# Calculated band gaps for crystals of two elements

Here are 9 crystals of two elements with their band gaps. The values come from revPBE+D4 calculations run in the unnamed plane-wave code. The mean atomic mass column isn't a calculated result. It follows directly from the formula.

```
crystal     structure  band gap (eV)  mean atomic mass (u)
BiTe        rock salt            0.0                 168.3
CdTe        rock salt            0.0                 120.0
GaAs      zinc blende            0.6                  72.3
InP       zinc blende            0.8                  72.9
GaN         rock salt            0.8                  41.9
ZnSe      zinc blende            1.5                  72.2
CeO2         fluorite            2.0                  57.4
K2S      antifluorite            2.5                  36.8
CdF2         fluorite            3.1                  50.1
```

The 3 crystals that have the rock-salt structure have a mean band gap of 0.3 eV, the others one of 1.8 eV. As a rule, though with exceptions, the mean atomic mass is lower where the band gap is larger. This does not hold for CeO2 and GaN, though: the band gap of CeO2 is larger (2.0 eV compared with 0.8 eV), yet its mean atomic mass is higher than that of GaN (57.4 u compared with 41.9 u).